**Mean nearest-neighbour distance, density and formation energy of crystals that contain zirconium**

Calculations with PET-OMat-S in UPET provide the mean nearest-neighbour distance, density and formation energy of the 10 crystals that contain zirconium shown in the table below.

```
crystal,structure,mean nearest-neighbour distance (Å),density (g/cm³),formation energy (eV/atom)
ZrSi4GeN8,Pm,1.77,3.83,-0.9375
ZrNb2N3,P4/mmm,2.21,7.72,-1.2166
Zr2Ti2Pt3Si5,C2,2.52,8.50,-0.5780
ZrTaMo2Si4,Pmm2,2.56,7.52,-0.2250
ZrSi2,Cmcm,2.59,4.84,-0.6462
Zr2CoCuSn2,P3m1,2.66,7.95,-0.4477
ZrSi,Cmmm,2.74,5.44,-0.5628
Zr3Ta3Sb2,Pmm2,2.79,10.78,-0.1982
ZrTa,CsCl type,2.98,11.08,0.1992
MgZrHg6,P-6m2,3.05,12.22,-0.0421
```

Of the crystals listed, ZrTa has the highest formation energy, at 0.1992 eV/atom, and ZrNb2N3 the lowest formation energy, at -1.2166 eV/atom. The table shows a broad tendency for the formation energy to follow the mean nearest-neighbour distance: where the mean nearest-neighbour distance is larger, the formation energy is usually higher too. One departure concerns ZrSi and ZrTaMo2Si4. With a mean nearest-neighbour distance of 2.74 Å, ZrSi exceeds ZrTaMo2Si4 (2.56 Å), while its formation energy, at -0.5628 eV/atom, is lower than that of ZrTaMo2Si4, at -0.2250 eV/atom. A mean formation energy of -0.0747 eV/atom is found for the 3 crystals that contain tantalum, as against -0.6330 eV/atom for the rest of the table.